**Crystals with the Heusler structure: Fermi velocities**

For 10 crystals with the Heusler structure, we calculated the Fermi velocities with PBEsol, using CP2K 2026.2. The results are collected in the table that follows. The atomic positions and cell shapes come from an earlier relaxation with r2SCAN, a different method from the one used for the values themselves. The mean atomic mass in the table is not a result of the calculations. It follows directly from the chemical formula.

| crystal | mean atomic mass (u) | mean Fermi velocity (×10⁵ m/s) |
|---|---|---|
| LiPd2Ge | 73.10 | 7.00 |
| MgNi2Sn | 65.10 | 6.42 |
| AlFeCo2 | 50.17 | 6.22 |
| Ni2CuSn | 74.91 | 6.09 |
| Ni2AgSn | 85.99 | 6.00 |
| MgGaNi2 | 52.85 | 5.36 |
| LiNi2Sn | 60.76 | 5.16 |
| TiAlCu2 | 50.49 | 5.07 |
| TiNbRu2 | 85.73 | 3.08 |
| TiAlNi2 | 48.06 | 3.08 |

Knowing the Fermi velocity of a crystal here tells us little about its mean atomic mass. On average, the Fermi velocity is 3.74 ×10⁵ m/s for the 3 crystals that contain titanium and 6.04 ×10⁵ m/s for the remaining ones.